# Table of shear modulus and formation energy for crystals of space group Cm

This table collects our MACE-MPA-0 results for the shear modulus and formation energy of 10 crystals of space group Cm. We run all calculations in MACE.

```
crystal	shear modulus (GPa)	formation energy (eV/atom)
LuAlGa2O6	65	-2.71
Mg2ZnCdS4	20	-1.07
Mg2InAgSe4	14	-0.83
Ta3Nb4VC2N6	125	-0.81
Al8As7P	36	-0.50
TaNb3V2C3	84	-0.50
Al4GaIn2As6P	30	-0.40
ScZnAu6	18	-0.32
Ga3SbAsP	33	-0.30
GaB5P6	74	-0.27
```

Of all entries, GaB5P6 shows the highest formation energy (-0.27 eV/atom) and LuAlGa2O6 the lowest formation energy (-2.71 eV/atom). In this table, shear modulus and formation energy show no clear relation. Among the crystals that contain phosphorus, 4 in all, the mean formation energy is -0.37 eV/atom. For the rest it is -1.04 eV/atom.